## Calculated volume per atom and density of states near the Fermi level for crystals that contain titanium

The numbers below are calculated, not measured: volume per atom and density of states near the Fermi level for 12 crystals that contain titanium, obtained with LDA in Quantum ESPRESSO.

| crystal | volume per atom (Å³) | DOS within 0.2 eV of the Fermi level (states/eV per atom) |
|---|---|---|
| TiSi2 (Cmcm) | 13.6 | 0.258 |
| TiSi2 (fluorite) | 16.5 | 1.054 |
| TiRe (CsCl type) | 14.3 | 0.689 |
| ZrTiSi2 (P-6m2) | 17.1 | 0.211 |
| TiNi (Cmcm) | 12.9 | 0.689 |
| Ti2Ga (P6_3/mmc) | 15.0 | 1.112 |
| TiSi2 (Fddd) | 13.5 | 0.360 |
| TiNbSi4 (F222) | 13.8 | 0.256 |
| TiAlNi2 (Heusler) | 12.0 | 0.838 |
| TiGe2 (P6_222) | 15.1 | 0.441 |
| TiTc (CsCl type) | 14.1 | 0.790 |
| TiW (Fd-3m) | 15.3 | 1.484 |

The density of states near the Fermi level ranges from 0.211 states/eV per atom for ZrTiSi2 up to 1.484 states/eV per atom for TiW. There is no clear trend linking volume per atom and density of states near the Fermi level among the entries here.